The ionisation energy, band gap and mean nearest-neighbour distance of films that contain tellurium as calculated

Below are 13 films that contain tellurium with their ionisation energy, band gap and mean nearest-neighbour distance. All values are calculated, with PBEsol in GPAW.

```
crystal           crystal structure                     film  ionisation energy (eV)  band gap (eV)  mean nearest-neighbour distance (Å)
CsInTe3(010)                 P2_1/c                   13.3 Å                     4.3            1.2                               2.9883
BaTe3(100)                  P-42_1m                    4.0 Å                     4.3            0.6                               3.1319
Pb3TeSe2(010)                  C2/c                   19.8 Å                     4.6            0.2                               2.9899
PbTe(110)                 rock salt                   18.2 Å                     4.7            0.6                               3.0783
Pb2TeSe(11-20)                 R-3m                    4.4 Å                     4.8            1.2                               2.8657
CdHg2Te3(010)                     –  14 Å, Te at the surface                     5.0            0.6                               2.7784
Zn2HgTe3(11-20)                P3m1                    8.8 Å                     5.1            1.3                               2.6200
ZnTe(10-10)                       –   7 Å, Te at the surface                     5.2            1.8                               2.5569
RbIn3Au2Te6(101)                  –   8 Å, Au at the surface                     5.2            1.2                               2.7651
Cd3Te2Se(100)                  Imm2                    6.8 Å                     5.4            1.5                               2.6536
ZnCd2Te2S(11-20)               P3m1                    6.5 Å                     5.4            1.6                               2.5359
TeSe5(100)                       C2                   15.8 Å                     5.5            0.3                               2.4500
MgCdTeS(11-20)                  R3m                    4.3 Å                     6.0            2.5                               2.4842
```

In most pairs of crystals, the one with the larger mean nearest-neighbour distance has the lower ionisation energy. The tendency does not hold for PbTe(110) and CsInTe3(010). The mean nearest-neighbour distance of PbTe(110) is larger (3.0783 Å against 2.9883 Å), but its ionisation energy (4.7 eV) is higher than that of CsInTe3(010) (4.3 eV). No crystal here has a mean nearest-neighbour distance above that of BaTe3(100) (3.1319 Å) or below that of TeSe5(100) (2.4500 Å).